Calculations with LAK in VASP provided the band gap, mean nearest-neighbour distance and formation energy for the 14 crystals of space group I-4m2 in the following table.

```
crystal     band gap (eV)  mean nearest-neighbour distance (Å)  formation energy (eV/atom)
ThHfSi2O8            5.25                                1.740                      -3.566
Al5AsP4              2.27                                2.394                      -0.721
GeSb2Se4             0.00                                2.870                      -0.040
Si9Sn                0.80                                2.400                       0.082
Ga5As4P              1.27                                2.468                      -0.498
La2H2C               0.00                                2.423                      -0.301
NbVBi2O8             3.18                                1.905                      -2.212
Mg5SeS4              4.00                                2.467                      -1.640
GaSi                 0.00                                2.594                       0.503
HfTiS4               0.34                                2.452                      -1.536
AlIn2As3             0.92                                2.594                      -0.480
GeSb2S4              0.00                                2.741                      -0.104
Ga2InB2As5           0.64                                2.325                      -0.063
GeSn                 0.00                                2.896                       0.434
```

Split by whether they contain germanium, the crystals give mean values of band gap of 0.00 eV for the 3 that do and 1.70 eV for those that do not. Crystals with a larger band gap mostly have a lower formation energy. Compared with La2H2C, Si9Sn has the larger band gap (0.80 eV against 0.00 eV), but its formation energy, 0.082 eV/atom, is higher than the -0.301 eV/atom of La2H2C.